# Crystals that contain chlorine: net spin moment per atom and formation energy

This table lists net spin moment per atom and formation energy for 8 crystals that contain chlorine. All values were calculated with PBE in GPAW.

```
crystal    structure  net moment per atom (μB)  formation energy (eV/atom)
LiCrAsCl        P3m1                     0.750                      -0.692
K2ReI4Cl2     I4/mmm                     0.333                      -0.946
Li6MnCl8       Fm-3m                     0.333                      -1.702
K2OsBrCl5       I4mm                     0.222                      -1.170
VWCl2F6        Fm-3m                     0.298                      -1.740
K2ReCl6        Fm-3m                     0.333                      -1.335
MgCoPCl        I-4m2                     0.511                      -0.409
MnH4Cl2O2       C2/m                     0.556                      -1.048
```

Where the net spin moment per atom is larger, the formation energy is usually higher too. Li6MnCl8 and K2OsBrCl5 are one exception to this. The net spin moment per atom of Li6MnCl8 is larger (0.333 μB against 0.222 μB). Its formation energy is lower (-1.702 eV/atom against -1.170 eV/atom). The formation energy ranges from -1.740 eV/atom for VWCl2F6 to -0.409 eV/atom for MgCoPCl.